Calculated formation energy, volume per atom and density of crystals of space group Imm2

We calculated the formation energy, volume per atom and density of 8 crystals of space group Imm2 with PET-OMAD-S in UPET. The results are collected in the table below. The mean atomic mass follows from the chemical formula alone, so it is not a calculated result.

```
crystal,formation energy (eV/atom),volume per atom (Å³),density (g/cm³),mean atomic mass (u)
Ge2Sn3Pb,0.10,31.506,6.22,118
BiSbTe2Se,-0.08,29.746,7.42,133
SiGe5Sn4,0.07,26.984,5.33,87
SbAsTe2Se,0.02,26.939,6.54,106
Sc2GeTe2Se2,-0.99,25.423,5.37,82
Ga2In3As2N3,-0.04,17.832,6.29,68
Hf3Pb3N8,-0.36,14.167,10.63,91
Lu2Sc2Ga2InN7,-1.04,11.402,8.24,57
```

In general, the volume per atom is larger where the formation energy is higher, although there are exceptions. Compare SbAsTe2Se and BiSbTe2Se. SbAsTe2Se has the higher formation energy, 0.02 eV/atom against −0.08 eV/atom. Its volume per atom, however, is smaller: 26.939 Å³ against 29.746 Å³. The formation energy is highest for Ge2Sn3Pb, at 0.10 eV/atom, and lowest for Lu2Sc2Ga2InN7, at −1.04 eV/atom.